### Band gaps of crystals of four elements

The band gaps of 6 crystals of four elements were calculated with r2SCAN. The program was GPAW 26.7.0. The results are in the table. Unlike the other values, the mean atomic mass follows directly from the formula.

| crystal | mean atomic mass (u) | band gap (eV) |
|---|---|---|
| TiTaNbAl9 (Fmm2) | 47.05 | 0.000 |
| CoNiRu2Si4 (Cmmm) | 54.01 | 0.000 |
| Nb3VCN3 (Pmm2) | 47.96 | 0.000 |
| Ca2TiSnO6 (Fm-3m) | 34.27 | 3.661 |
| Zr2HfGeO8 (C222) | 46.80 | 4.241 |
| Ba2MgB2O6 (R-3m) | 37.87 | 5.532 |

- The mean atomic mass of TiTaNbAl9 is 47.05 u, close to the 46.80 u of Zr2HfGeO8. The band gap, however, is 0.000 eV for TiTaNbAl9 and 4.241 eV for Zr2HfGeO8.
- Crystals with a higher mean atomic mass mostly have a smaller band gap.
- The trend fails for Zr2HfGeO8 and Ca2TiSnO6. Their mean atomic mass values are 46.80 u and 34.27 u. Their band gap values are 4.241 eV and 3.661 eV. The band gap of Zr2HfGeO8 is larger, although its mean atomic mass is higher.
- Take the 3 crystals that contain oxygen. Their band gap is 4.478 eV on average. The remaining crystals average 0.000 eV.